Crystals of three elements: calculated density of states near the Fermi level and formation energy

For 10 crystals of three elements, the density of states near the Fermi level and formation energy given below were obtained from PBEsol calculations performed in SIESTA 5.4.2.

| crystal | structure | DOS within 0.2 eV of the Fermi level (states/eV per atom) | formation energy (eV/atom) |
|---|---|---|---|
| TiTaC | P-3m1 | 0.87 | -0.65 |
| Cr3Si4As2 | C222 | 0.59 | -0.07 |
| HfAlC2 | P4/mmm | 0.58 | -0.12 |
| Hf4CN | Cmmm | 0.48 | -1.11 |
| HfTiN | Pmn2_1 | 0.45 | -1.53 |
| Pd3Bi2Te2 | R-3m | 0.43 | -0.26 |
| TaW3N4 | Pmm2 | 0.43 | -0.77 |
| TaSiAs | P3_212 | 0.43 | -0.29 |
| HfTi3N4 | R-3m | 0.37 | -2.14 |
| TaSiC2 | P3m1 | 0.28 | -0.01 |

Among the entries, the highest formation energy belongs to TaSiC2, at -0.01 eV/atom, and the lowest to HfTi3N4, at -2.14 eV/atom. Sorting the crystals by density of states near the Fermi level does not produce any clear ordering in formation energy. Separating the 4 crystals that contain nitrogen from the others gives mean formation energy values of -1.39 eV/atom and -0.23 eV/atom, respectively.